Computed values of electron affinity and minimum direct gap for films that contain sulfur

Listed here are the electron affinity and minimum direct gap of 14 films that contain sulfur, each value calculated with r2SCAN in the unnamed plane-wave code.

| crystal | crystal structure | film | electron affinity (eV) | minimum direct gap (eV) |
|---|---|---|---|---|
| Al2S3(10-10) | R-3c | 7.0 Å | 3.2 | 3.0 |
| BaLi2GeS4(100) | I-42m | 13.4 Å | 3.7 | 2.6 |
| Zn3Hg2S5(11-20) | R3m | 3.9 Å | 3.8 | 2.3 |
| ZnBe3Te2S2(11-20) | R3m | 5.8 Å | 3.9 | 2.0 |
| NaBiS2(11-20) | R-3m | 16.3 Å | 3.1 | 1.9 |
| BeAg2SnS4(100) | I-4 | 14.1 Å | 3.9 | 1.7 |
| In3BiS6(010) | P2_1/m | 7.7 Å | 4.7 | 1.7 |
| InAg2BS4(100) | I-4 | 13.9 Å | 3.7 | 1.6 |
| Cd2HgSeS2(010) | Cm | 8.3 Å | 4.4 | 1.6 |
| InTlS2(100) | I4/mcm | 15.5 Å | 4.7 | 1.4 |
| In2S3(11-20) | R-3c | 9.9 Å | 5.5 | 0.9 |
| PbSbS2Br(100) | C2/m | 20.5 Å | 4.3 | 0.9 |
| TaInSe2S2(001) | P2_1/c | 9.5 Å | 4.7 | 0.8 |
| Cd2SeS(110) | – | 8 Å, S at the surface | 4.7 | 0.7 |

The electron affinity ranges from 3.1 eV for NaBiS2(11-20) to 5.5 eV for In2S3(11-20). The electron affinity and the minimum direct gap tend to move in opposite directions, with some exceptions. The tendency does not hold for In3BiS6(010) and PbSbS2Br(100). The electron affinity of In3BiS6(010) is larger (4.7 eV against 4.3 eV), but its minimum direct gap (1.7 eV) is larger than that of PbSbS2Br(100) (0.9 eV). I find another exception in ZnBe3Te2S2(11-20) versus InAg2BS4(100). The electron affinity is larger for ZnBe3Te2S2(11-20), 3.9 eV against 3.7 eV, but the minimum direct gap of ZnBe3Te2S2(11-20) (2.0 eV) is larger than that of InAg2BS4(100) (1.6 eV). Averaged over the 5 crystals that contain indium, the electron affinity is 4.7 eV. For the rest it is 3.9 eV.